The table lists the density, mean nearest-neighbour distance and minimum direct gap of 19 crystals that contain tin. All values were calculated with HSE06 in VASP.

| crystal | structure | density (g/cm³) | mean nearest-neighbour distance (Å) | minimum direct gap (eV) |
|---|---|---|---|---|
| SiSn | Pmma | 4.5 | 2.52 | 0.3 |
| Ca3SnO | Pm-3m | 3.8 | 2.62 | 0.4 |
| SnPb5S6 | C2/m | 7.1 | 2.95 | 0.6 |
| CdCu2SnSe4 | I-4 | 5.6 | 2.49 | 0.7 |
| MgAg2SnTe3S | Cc | 5.2 | 2.60 | 0.9 |
| SnPb5Te6 | C2/m | 7.8 | 3.22 | 0.9 |
| Si7Sn | Pmm2 | 3.0 | 2.38 | 1.0 |
| MgSn2S3 | Immm | 4.4 | 2.71 | 1.1 |
| SnS | Cmcm | 5.1 | 2.56 | 1.2 |
| Cu2ZnSnS4 | I-42m | 4.5 | 2.34 | 1.3 |
| ZrPdSn | half-Heusler | 8.2 | 2.75 | 1.5 |
| ZrSnS4 | P-4m2 | 4.0 | 2.55 | 1.8 |
| Cd2SiSnP4 | I-4 | 4.4 | 2.37 | 2.0 |
| CdSnO3 | R-3 | 7.1 | 2.09 | 2.9 |
| Si3Sn3N8 | Pm | 5.0 | 1.81 | 3.1 |
| Li2CdSnS4 | I-42m | 3.4 | 2.43 | 3.1 |
| SnO2 | P1 | 3.0 | 1.93 | 4.1 |
| TiSnO4 | I-4m2 | 5.1 | 1.98 | 4.4 |
| BaSnO3 | R-3 | 6.3 | 2.17 | 4.9 |

Crystals with a larger mean nearest-neighbour distance tend to have a smaller minimum direct gap. Not every crystal fits. ZrPdSn has the larger mean nearest-neighbour distance (2.75 Å, against 2.49 Å for CdCu2SnSe4) but the larger minimum direct gap (1.5 eV, against 0.7 eV). Likewise, MgSn2S3 has a larger mean nearest-neighbour distance than SiSn (2.71 Å against 2.52 Å), while its minimum direct gap is larger (1.1 eV against 0.3 eV). The mean minimum direct gap is 3.3 eV for the 5 crystals that contain oxygen and 1.4 eV for all others. Among these crystals, BaSnO3 has the largest minimum direct gap (4.9 eV) and SiSn the smallest minimum direct gap (0.3 eV).